This table holds calculated minimum direct gaps for 12 crystals of three elements. The calculations used r2SCANh as implemented in VASP 6.6.1. All structures had been relaxed with HSE06 prior to the calculations. The mean atomic mass requires no calculation beyond the formula.

```
crystal           mean atomic mass (u)  minimum direct gap (eV)
CdPb4Te5 (C2/m)                 157.92                      1.6
ScAuTe2 (R-3m)                  124.28                      1.6
Ga3Sb2As5 (Imm2)                 82.73                      1.8
YInS2 (R3m)                      66.96                      2.8
Ba2SnO4 (I4/mmm)                 65.34                      4.7
GaInP2 (P3m1)                    61.62                      1.4
ScInS2 (R3m)                     55.97                      2.3
BaSnF6 (R-3m)                    46.25                      7.2
BaGeF6 (R-3m)                    40.49                      8.1
SrCaO2 (R-3m)                    39.92                      5.0
MgBe2P2 (P-3m1)                  20.86                      3.7
MgBe2N2 (P-3m1)                  14.07                      6.7
```

A higher mean atomic mass mostly goes with a smaller minimum direct gap in this table. Ga3Sb2As5 has a higher mean atomic mass than GaInP2 (82.73 u against 61.62 u). Its minimum direct gap is nevertheless larger: 1.8 eV against 1.4 eV. The 3 crystals that contain barium have a mean minimum direct gap of 6.7 eV, the others one of 3.0 eV. BaGeF6 has the largest minimum direct gap in the table (8.1 eV), and GaInP2 has the smallest minimum direct gap (1.4 eV).